Calculated formation energy and density of states near the Fermi level of crystals of space group P6/mmm

We report the formation energy and density of states near the Fermi level of 8 crystals of space group P6/mmm. The values were obtained from LDA calculations in VASP 6.6.1.

| crystal | formation energy (eV/atom) | DOS within 0.2 eV of the Fermi level (states/eV per atom) |
|---|---|---|
| Cu2Mo | 0.233 | 0.8 |
| CoPb | 0.206 | 0.8 |
| ThCo2H2 | -0.403 | 0.7 |
| LaCu5 | -0.121 | 0.7 |
| BaSi2 | -0.414 | 0.5 |
| ThNi2H2 | -0.521 | 0.5 |
| ThPd2H2 | -0.640 | 0.4 |
| ZrB2 | -1.086 | 0.1 |

Crystals with a higher formation energy tend to have a higher density of states near the Fermi level as well.